For 15 crystals that contain oxygen, the effective electron masses were calculated with LDA in CP2K. The results are given below. The calculations use geometries relaxed earlier with PBEsol. The mean atomic mass is not a calculated result but follows directly from the formula.

```
crystal,structure,electron mass (mₑ),mean atomic mass (u)
Al2AsPO8,I-4,0.7,24.0
GaPO4,C222_1,0.5,27.4
ZnSiO3,Ibam,0.5,28.3
Al2SnO5,Cmcm,0.4,31.6
ScGaO3,R3c,0.5,32.5
CuScO2,P6_3/mmc,1.0,35.1
Mg2Zn9SnO12,P31m,0.3,39.5
In2SiGeO7,Cm,0.3,40.2
LaYSc2O6,Pmn2_1,1.9,41.4
MgZnCdO3,Cm,0.2,41.7
Ga4CdSnO8,F-43m,0.6,45.6
GaInO3,R32,0.2,46.5
La2ZrTiO7,Cmc2_1,1.9,48.1
AlFeBi2O6,R-3,2.4,59.7
TiSnPb2O6,Fm-3m,0.3,67.7
```

The data give no clear connection between effective electron mass and mean atomic mass.